The table lists the formation energy, refractive index at 589 nm and density of 8 crystals of three elements, calculated with r2SCAN in VASP.

```
crystal          structure  formation energy (eV/atom)  refractive index at 589 nm  density (g/cm³)
TiSnCl6              Fm-3m                      -1.434                         2.7            2.325
AlCuS2                 R3m                      -0.865                         2.9            3.473
Ba3P2S8              P-3m1                      -1.508                         2.4            3.609
Ga3InS6                 P1                      -0.795                         2.6            3.748
SrSiO3    cubic perovskite                      -3.025                         1.9            5.534
CdSnSe                Cmme                      -0.204                         4.3            6.534
Cu4TeSe5              I4/m                      -0.034                         2.6            6.924
LaGaO3    cubic perovskite                      -2.971                         2.2            7.282
```

Crystals with a higher formation energy mostly also have a higher refractive index at 589 nm. One exception is Cu4TeSe5. Its formation energy is higher than that of AlCuS2 (-0.034 eV/atom against -0.865 eV/atom), but its refractive index at 589 nm, 2.6, is lower than that of AlCuS2, 2.9. The refractive index at 589 nm ranges from 1.9 for SrSiO3 to 4.3 for CdSnSe.